Calculated volume per atom and density of crystals of space group P6/mmm

This table gives calculated values, not measured ones: the volume per atom and density of 12 crystals of space group P6/mmm, obtained with PBE in the unnamed plane-wave code. The mean atomic mass column derives from the formula of each crystal, not from the calculations.

\begin{tabular}{lrrr}
\hline
crystal & volume per atom (Å³) & density (g/cm³) & mean atomic mass (u) \\
\hline
Ta3I2 & 38.4 & 6.9 & 159.3 \\
Os3H2 & 10.6 & 17.9 & 114.5 \\
ZrPbO4 & 12.1 & 8.3 & 60.4 \\
Ga2InN3 & 19.0 & 4.3 & 49.4 \\
WC4 & 15.3 & 5.0 & 46.4 \\
Nb2C3 & 15.3 & 4.8 & 44.4 \\
CsLi3P2 & 29.7 & 2.0 & 35.9 \\
TeO5 & 16.2 & 3.5 & 34.6 \\
CoSi4 & 14.8 & 3.8 & 34.3 \\
Be3TeO2 & 21.1 & 2.5 & 31.1 \\
CaH & 21.0 & 1.6 & 20.5 \\
MoH5 & 6.3 & 4.4 & 16.8 \\
\hline
\end{tabular}

The highest density belongs to Os3H2 (17.9 g/cm³), the lowest to CaH (1.6 g/cm³). Ranking the crystals by density and by mean atomic mass gives broadly similar orders, with a higher density usually meaning a higher mean atomic mass.

Counter to this tendency, the mean atomic mass of MoH5 (16.8 u) is lower than that of CsLi3P2 (35.9 u), even though the density of MoH5 is higher (4.4 g/cm³ vs 2.0 g/cm³). The lower density of CsLi3P2 comes from the space its atoms occupy. Each takes 29.7 Å³, compared with 6.3 Å³ in MoH5, which outweighs the higher mean atomic mass of CsLi3P2.